**Table of mean nearest-neighbour distance and band gap for sheets that contain lead**

For 7 sheets that contain lead, the mean nearest-neighbour distance and band gap given below were calculated with PBEsol using VASP 6.6.1.

```
crystal       mean nearest-neighbour distance (Å)  band gap (eV)
Cd3SiPb2Cl18                                 2.46            1.5
Zn3SiPb2Cl18                                 2.39            1.5
Pb4SeS3                                      2.70            1.4
Hg3SiPb2Cl18                                 2.47            1.3
Pb4TeSe3                                     2.84            0.9
GePbSe2S2                                    2.50            0.0
GeSnPbTe4                                    2.94            0.0
```

The mean band gap is 1.4 eV for the 3 crystals that contain chlorine and 0.6 eV for the remainder. A larger band gap tends to go with a smaller mean nearest-neighbour distance. Pb4TeSe3 departs from this: its band gap is larger than that of GePbSe2S2 (0.9 eV against 0.0 eV), yet its mean nearest-neighbour distance is larger (2.84 Å against 2.50 Å).